The table below lists the density of states near the Fermi level, work function, surface energy and mean nearest-neighbour distance of 7 films with (10-10) faces that contain germanium. All values were calculated with PBEsol in the unnamed code.

| crystal | crystal structure | film | DOS within 0.2 eV of the Fermi level (states/eV per atom) | work function (eV) | surface energy (J/m²) | mean nearest-neighbour distance (Å) |
|---|---|---|---|---|---|---|
| ScAgGe(10-10) | P-62m | 3.9 Å | 1.1 | 4.21 | 1.55 | 2.6612 |
| TiCoGe(10-10) | P-62m | 10.5 Å | 0.9 | 4.07 | 2.65 | 2.4257 |
| Zr6GeBi2(10-10) | P-62m | 13.2 Å | 0.9 | 3.80 | 1.42 | 2.8209 |
| Fe2Co3Ge(10-10) | P-3m1 | 10.3 Å | 0.7 | 4.55 | 2.40 | 2.3563 |
| Ni6Ge2P(10-10) | P-62m | 5.3 Å | 0.6 | 4.86 | 1.91 | 2.2618 |
| GeSn2C(10-10) | P6_3mc | 16.9 Å | 0.4 | 4.63 | 0.45 | 2.3060 |
| Pd2Ge(10-10) | P-62m | 11.6 Å | 0.3 | 4.80 | 1.57 | 2.4841 |

On the whole, the crystals with the larger work function are those with the lower density of states near the Fermi level. The tendency does not hold for ScAgGe(10-10) and Zr6GeBi2(10-10). Although the work function is larger for ScAgGe(10-10), at 4.21 eV compared with 3.80 eV, its density of states near the Fermi level of 1.1 states/eV per atom is higher than the 0.9 states/eV per atom of Zr6GeBi2(10-10). The density of states near the Fermi level ranges from 0.3 states/eV per atom for Pd2Ge(10-10) to 1.1 states/eV per atom for ScAgGe(10-10).